Poisson's ratio, elastic constant C33 and elastic constant C44 for crystals of three elements

I calculated the Poisson's ratio, elastic constant C33 and elastic constant C44 of 6 crystals of three elements with PET-OMat-S, using UPET 0.3.1, and put the results in the table below.

| crystal | Poisson's ratio | C33 (GPa) | C44 (GPa) |
|---|---|---|---|
| Fe3SeO6 (R3) | 0.2084 | 124.27 | 52 |
| Al4Ni3Ru (P4/mmm) | 0.2751 | 234.22 | 121 |
| FeCo2Ni (P4/mmm) | 0.2948 | 216.84 | 132 |
| Li6CoPb2 (P-62m) | 0.3123 | 148.35 | 4 |
| Cd5Se2S3 (I-4m2) | 0.3474 | 62.22 | 24 |
| ZrVC2 (P-6m2) | 0.3503 | 452.31 | 129 |

Of all the entries, FeCo2Ni comes out with the highest elastic constant C44 (132 GPa), while the lowest elastic constant C44 belongs to Li6CoPb2 (4 GPa). As a rough trend, the entries with a higher elastic constant C33 also have a higher elastic constant C44. It doesn't hold for every pair. For Al4Ni3Ru I get an elastic constant C33 of 234.22 GPa and an elastic constant C44 of 121 GPa, for FeCo2Ni an elastic constant C33 of 216.84 GPa and an elastic constant C44 of 132 GPa, so Al4Ni3Ru has the higher elastic constant C33 but its elastic constant C44 is lower.